Table of density and mean nearest-neighbour distance for crystals of space group Pmmm that contain silicon

For 14 crystals of space group Pmmm that contain silicon, the density and mean nearest-neighbour distance were calculated with LDA, using SIESTA, and are given in the following table.

| crystal | density (g/cm³) | mean nearest-neighbour distance (Å) |
|---|---|---|
| Si3GeO8 | 4.861 | 1.777 |
| SiGe2SnO8 | 6.008 | 1.861 |
| ZrSiGe2O8 | 5.521 | 1.865 |
| Co3NiSi8 | 5.145 | 2.282 |
| Co3PtSi8 | 6.307 | 2.302 |
| Ti3VSi4 | 4.723 | 2.542 |
| Ti3NbSi4 | 5.091 | 2.570 |
| Ti3TaSi4 | 6.395 | 2.570 |
| Ti2SiGe | 5.601 | 2.598 |
| ZrTi2PdSi4 | 5.756 | 2.600 |
| Zn3Pt3Si2 | 12.832 | 2.613 |
| Ag3Pt3Si2 | 13.539 | 2.660 |
| Pd3Pt3Si2 | 14.334 | 2.677 |
| Zr2SiGe | 6.580 | 2.720 |

Crystals with a higher density tend to have a larger mean nearest-neighbour distance as well. Of SiGe2SnO8 and Ti3NbSi4, it is SiGe2SnO8 that has the higher density (6.008 g/cm³, against 5.091 g/cm³ for Ti3NbSi4). Its mean nearest-neighbour distance, however, is smaller: 1.861 Å against 2.570 Å. A further exception is ZrSiGe2O8, whose density of 5.521 g/cm³ is higher than the 4.723 g/cm³ of Ti3VSi4, while its mean nearest-neighbour distance of 1.865 Å is smaller than that of Ti3VSi4 (2.542 Å). A similar density does not imply a similar mean nearest-neighbour distance. For ZrSiGe2O8 and Ti2SiGe the density is 5.521 g/cm³ and 5.601 g/cm³, while the mean nearest-neighbour distance is 1.865 Å and 2.598 Å. Of all crystals listed, Zr2SiGe has the largest mean nearest-neighbour distance (2.720 Å) and Si3GeO8 the smallest (1.777 Å).